We calculated the distance to the site's neighbours, substitution energy and change in volume per atom of 11 platinum-doped crystals with r2SCAN, using the unnamed plane-wave code, and collected the results in the table below.

```
crystal	crystal structure	defect	mean distance to neighbours (Å)	substitution energy (eV)	change in volume (%)
CuAu	P4/mmm	Pt-doped, cell of 32 atoms	2.72	-0.346	-0.47
Cu2ZnSnSe4	I-42m	Pt-doped, cell of 32 atoms	2.44	1.627	-1.90
NiSi	P2_13	Pt-doped, cell of 32 atoms	2.50	0.428	2.01
TaPd3	I4/mmm	Pt-doped, cell of 36 atoms	2.78	-0.532	0.09
Cu2O	Pn-3m	Pt-doped, cell of 24 atoms	2.03	0.859	1.23
NbNiSi	half-Heusler	Pt-doped, cell of 24 atoms	2.60	-0.527	2.25
ZrO2	P4_2/nmc	Pt-doped, cell of 48 atoms	2.01	10.482	1.15
GaNiPdAs	Pmn2_1	Pt-doped, cell of 32 atoms	2.68	-0.189	0.16
ZnTe	zinc blende	Pt-doped, cell of 32 atoms	2.62	2.172	-0.39
Al6CoRh2Ru3	Cmmm	Pt-doped, cell of 48 atoms	2.63	-1.595	0.78
NiPdSiGe	P2_1	Pt-doped, cell of 32 atoms	2.62	-0.267	1.76
```

The distance to the site's neighbours and the substitution energy mostly move in opposite directions here. A crystal with a larger distance to the site's neighbours usually has a lower substitution energy. One exception is Pt-doped GaNiPdAs compared with Pt-doped NbNiSi: Pt-doped GaNiPdAs has the larger distance to the site's neighbours of the two (2.68 Å against 2.60 Å), yet its substitution energy is higher (-0.189 eV against -0.527 eV). A good pair to compare is Pt-doped Cu2O and Pt-doped ZrO2. Their distances to the site's neighbours are close, at 2.03 Å and 2.01 Å, while their substitution energies are well apart, at 0.859 eV and 10.482 eV.